Results for band gaps of crystals that contain oxygen

The band gaps of 6 crystals that contain oxygen have been calculated with rMS-RPBEl, using VASP 6.6.1. The results are collected in the following table. All calculations were performed on structures previously relaxed with HSE06. It should be kept in mind that the mean atomic mass is given by the formula alone.

| crystal | structure | band gap (eV) | mean atomic mass (u) |
|---|---|---|---|
| Mg4VO5 | I4/m | 1.075 | 23 |
| VInO4 | I4_1/a | 1.973 | 38 |
| ZrNiO3 | R-3 | 2.207 | 40 |
| TaNb3Ga4O16 | C2 | 3.496 | 41 |
| Ag2SeO4 | Fddd | 0.858 | 51 |
| SrW2O6 | C2/m | 1.476 | 61 |

No consistent trend of the mean atomic mass with the band gap could be identified in the table.